This memo covers 8 films with (311) faces. For each one the table gives the work function and density of states near the Fermi level, calculated with LDA in VASP 6.6.1. Structural relaxation was done separately, with PBEsol, before the calculations reported here.

| crystal | crystal structure | film | work function (eV) | DOS within 0.2 eV of the Fermi level (states/eV per atom) |
|---|---|---|---|---|
| Pd(311) | – | 10 Å, Pd at the surface | 5.3 | 2.148 |
| Al2Pt(311) | – | 7 Å, Al at the surface | 4.7 | 0.536 |
| Fe2Pd7(311) | – | 10 Å, Fe at the surface | 4.6 | 1.214 |
| Co2Pd7(311) | – | 10 Å, Co at the surface | 4.9 | 1.619 |
| Cu2Pd7(311) | – | 10 Å, Cu at the surface | 5.2 | 1.660 |
| Al3NiPt2(311) | – | 7 Å, Ni at the surface | 4.5 | 0.437 |
| Al3InPt2(311) | – | 7 Å, In at the surface | 4.6 | 0.536 |
| AlNi3(311) | Cu3Au type | 6.4 Å | 4.8 | 1.180 |

Pd(311) has the highest density of states near the Fermi level in the table, at 2.148 states/eV per atom, and Al3NiPt2(311) the lowest density of states near the Fermi level, at 0.437 states/eV per atom. I see a tendency for the density of states near the Fermi level to follow the work function: where the work function is larger, the density of states near the Fermi level is mostly higher too. An example against the trend: Al2Pt(311) has a larger work function than Fe2Pd7(311), 4.7 eV compared with 4.6 eV, and still a lower density of states near the Fermi level, 0.536 states/eV per atom compared with 1.214 states/eV per atom. Taking only the 3 crystals that contain platinum, I get a mean density of states near the Fermi level of 0.503 states/eV per atom, compared with 1.564 states/eV per atom for all other entries.